**Calculated densities of states near the Fermi level of crystals that contain bismuth**

The table lists the densities of states near the Fermi level of 11 crystals that contain bismuth, calculated with WC in FLEUR. The geometries used here came from an earlier relaxation with r2SCAN. The mean atomic mass was not a calculated result but followed from the formula.

```
crystal                    DOS within 0.2 eV of the Fermi level (states/eV per atom)  mean atomic mass (u)
In2Ni6BiSb (Pmm2)                                                              0.592                 91.25
Ru4BiP (P4mm)                                                                  0.965                107.37
Li2AuBi (F-43m)                                                                0.127                104.96
InBi (wurtzite)                                                                0.059                161.90
AlPd6BBi (P-6)                                                                 0.308                 98.37
PtBi2 (P31m)                                                                   0.398                204.35
NiBiO3 (R-3c)                                                                  0.431                 63.13
Bi2AsSeCl (I-4m2)                                                              0.108                121.46
KNb2BiO6 (I-42m)                                                               0.338                 52.99
BaBiO3 (Fm-3m)                                                                 0.079                 78.86
BaBiO3 (cubic perovskite)                                                      0.164                 78.86
```

The mean atomic mass and the density of states near the Fermi level did not appear to be related in any clear way here. At the top of the range in density of states near the Fermi level stood Ru4BiP with 0.965 states/eV per atom, and at the bottom InBi with 0.059 states/eV per atom.